Results for crystals of three elements: net spin moments per atom

This table holds the calculated net spin moments per atom of 7 crystals of three elements. The calculations were done in FLEUR MaX-R8.1 at the PBEsol level. The atomic positions and cell shapes were relaxed with LDA first. No calculation is involved in the mean atomic mass. It is fixed by the formula.

\begin{tabular}{lrr}
\hline
crystal & net moment per atom (μB) & mean atomic mass (u) \\
\hline
DyNiSb (half-Heusler) & 1.66 & 114.32 \\
MnIrSi (Pnma) & 1.07 & 91.75 \\
MnAlFe2 (Heusler) & 0.00 & 48.40 \\
MnNiP (Pnma) & 0.64 & 48.20 \\
VNiSi (half-Heusler) & 0.27 & 45.91 \\
MnMoN2 (P6\_3/mmc) & 0.55 & 44.73 \\
RbMnF3 (cubic perovskite) & 0.00 & 39.48 \\
\hline
\end{tabular}

In most cases, the crystal with the larger net spin moment per atom also has the higher mean atomic mass. MnMoN2 and MnAlFe2 go against this tendency. With a net spin moment per atom of 0.55 μB, MnMoN2 is above MnAlFe2 (0.00 μB), while the mean atomic mass of MnMoN2, 44.73 u, is lower than that of MnAlFe2, 48.40 u.